**Computed mean nearest-neighbour distance and density, crystals that contain carbon**

The following table holds calculated mean nearest-neighbour distance and density for 8 crystals that contain carbon. We run all calculations with r2SCAN+SOC in the unnamed code.

```
crystal               mean nearest-neighbour distance (Å)  density (g/cm³)
MoSi2C3 (P3m1)                                     1.9095              4.7
NbSi5C6 (P3m1)                                     1.9075              3.8
Si2Ge2SnC (P3m1)                                   2.1911              4.7
ZnAlC (half-Heusler)                               2.2783              4.8
Nb4VC2N3 (P-6m2)                                   2.1941              7.6
Ta2Nb4C3 (P-3m1)                                   2.1924             10.1
AgCSN (R3m)                                        1.5441              3.0
Ta3Mo3C4N2 (P2)                                    2.2009             11.7
```

At the top of the range for density stands Ta3Mo3C4N2 with 11.7 g/cm³. At the bottom stands AgCSN with 3.0 g/cm³. In most cases, a higher density goes together with a larger mean nearest-neighbour distance. Compare Ta2Nb4C3 with ZnAlC: Ta2Nb4C3 has the higher density, 10.1 g/cm³ against 4.8 g/cm³, while its mean nearest-neighbour distance of 2.1924 Å is smaller than the 2.2783 Å of ZnAlC. On average, the density comes to 4.4 g/cm³ for the 3 crystals that contain silicon and to 7.4 g/cm³ for the rest.